### Table of gap between filled and empty levels, maximum atomic spin moment and change in volume per atom, point defects in crystals that contain chlorine

For 11 point defects in crystals that contain chlorine, gap between filled and empty levels, maximum atomic spin moment and change in volume per atom were calculated with PBEsol, using the unnamed code. The results are tabulated below.

| crystal | crystal structure | defect | gap between filled and empty levels (eV) | max. spin moment of an atom (μB) | change in volume (%) |
|---|---|---|---|---|---|
| PbClF | Pmmn | Se-doped, −2% biaxial strain in the (100) plane, cell of 24 atoms | 0.00 | 0.357 | 4.845 |
| K3I2Cl | P-3m1 | Te-doped, cell of 24 atoms | 0.00 | 0.609 | −0.073 |
| Sr2CrClO4 | Pbcm | Se-doped, cell of 32 atoms | 0.00 | 0.574 | −0.150 |
| Cd2H2BrClO2 | P3m1 | 11.1% S | 0.00 | 0.403 | −0.266 |
| Rb2MnCl6 | Fm-3m | O-doped, cell of 36 atoms | 0.00 | 2.787 | −0.706 |
| Ag5PS4Cl2 | Amm2 | Br-doped, cell of 36 atoms | 0.12 | 0.159 | 1.719 |
| KCl | Immm | Se-doped, −1% biaxial strain in the (110) plane, cell of 32 atoms | 0.18 | 0.687 | 1.240 |
| K2PtCl4 | P4/mmm | Se-doped, cell of 28 atoms | 0.19 | 0.282 | 1.344 |
| LiCl | Immm | S-doped, +1.5% biaxial strain in the (110) plane, cell of 54 atoms | 0.24 | 0.513 | −0.448 |
| KClO3 | P2_1/m | Te-doped, cell of 40 atoms | 0.57 | 0.224 | 2.334 |
| MnH4Cl2O2 | C2/m | Al-doped, cell of 36 atoms | 0.63 | 3.803 | −4.245 |

Maximum atomic spin moment ranges from 0.159 μB for Br-doped Ag5PS4Cl2 to 3.803 μB for Al-doped MnH4Cl2O2. The table shows maximum atomic spin moment falling as change in volume per atom rises. Crystals with a larger change in volume per atom mostly have a smaller maximum atomic spin moment. Se-doped KCl and Cd2H2BrClO2 with 11.1% S go against this tendency. Se-doped KCl has the larger change in volume per atom (1.240 % against −0.266 %), yet its maximum atomic spin moment is larger: 0.687 μB against 0.403 μB. Se-doped PbClF is also an exception: it has the larger change in volume per atom (4.845 % against 1.719 % for Br-doped Ag5PS4Cl2), yet its maximum atomic spin moment is larger, at 0.357 μB against 0.159 μB.